# A comparison of volume per atom and formation energy across crystals of space group I4mm

The volume per atom and formation energy shown below were computed for 20 crystals of space group I4mm using r2SCAN in VASP 6.6.1. The mean atomic mass is not a result of the calculations but follows directly from the chemical formula.

```
crystal         volume per atom (Å³)  mean atomic mass (u)  formation energy (eV/atom)
AlGaInN3                      10.901                 42.26                      -0.406
Ba3SrNb2Al2O12                12.657                 46.57                      -3.238
Ca3HfCrO7                     12.686                 38.56                      -3.094
BaMg3Nb2Al2O12                12.826                 32.10                      -2.903
Cu8SiGe3                      13.351                 62.86                       0.071
BaLaAlO4                      13.560                 52.46                      -3.398
Hf2TiSnPb4O12                 13.688                 77.22                      -2.476
Sr3HfTiO7                     13.842                 50.10                      -3.508
Sr3ZrHfO7                     14.801                 53.71                      -3.555
HfW2Si3Ge3                    15.004                 94.26                      -0.133
BaTiPbO4                      15.017                 65.20                      -2.706
TiWO5                         17.424                 44.53                      -2.573
LaRhSi3                       18.000                 65.22                      -0.867
HfWO5                         19.170                 63.19                      -2.791
ZrWO5                         19.602                 50.72                      -2.740
AlGaInAs3                     21.613                 72.72                      -0.170
SrPd2BiP                      21.918                108.08                      -0.703
LaRhSn3                       25.119                119.59                      -0.703
SnPb2Se2S                     28.089                120.52                      -0.582
Hg2IBr                        34.781                152.00                      -0.507
```

- At one end of the range stands Hg2IBr, with a volume per atom of 34.781 Å³, and at the other AlGaInN3, with 10.901 Å³.
- Crystals with a larger volume per atom tend to have a higher mean atomic mass as well.
- Among the departures from this tendency is ZrWO5. Its volume per atom of 19.602 Å³ exceeds the 13.688 Å³ of Hf2TiSnPb4O12, whereas its mean atomic mass (50.72 u) is lower than the 77.22 u found for Hf2TiSnPb4O12.